The following table holds the net spin moment per atom and volume per atom of 14 crystals of space group Cm. All values come from calculations with PBE+U in VASP.

| crystal | net moment per atom (μB) | volume per atom (Å³) |
|---|---|---|
| Mn5Ni2BiO12 | 1.10 | 10.51 |
| Mn2CrPO7 | 1.00 | 11.98 |
| Cs4Mn2O5 | 0.73 | 30.77 |
| Gd2Mn3Sb4S12 | 0.43 | 21.95 |
| CaMnCO5 | 0.38 | 13.63 |
| Mg8FeCoO10 | 0.35 | 12.28 |
| Ba6CoRu2O12 | 0.14 | 15.75 |
| Ta2MnFeO8 | 0.08 | 11.50 |
| LuFe4B3O10 | 0.00 | 10.67 |
| BaSr3V2O8 | 0.00 | 14.21 |
| Ca2VCoO6 | 0.00 | 12.24 |
| SrCa3Fe2O6 | 0.00 | 13.97 |
| Ga2Ni3O6 | 0.00 | 11.38 |
| VAgO3 | 0.00 | 13.14 |

In this table the net spin moment per atom and the volume per atom show no clear relation. The 6 crystals that contain manganese have a mean net spin moment per atom of 0.62 μB, and the others have one of 0.06 μB.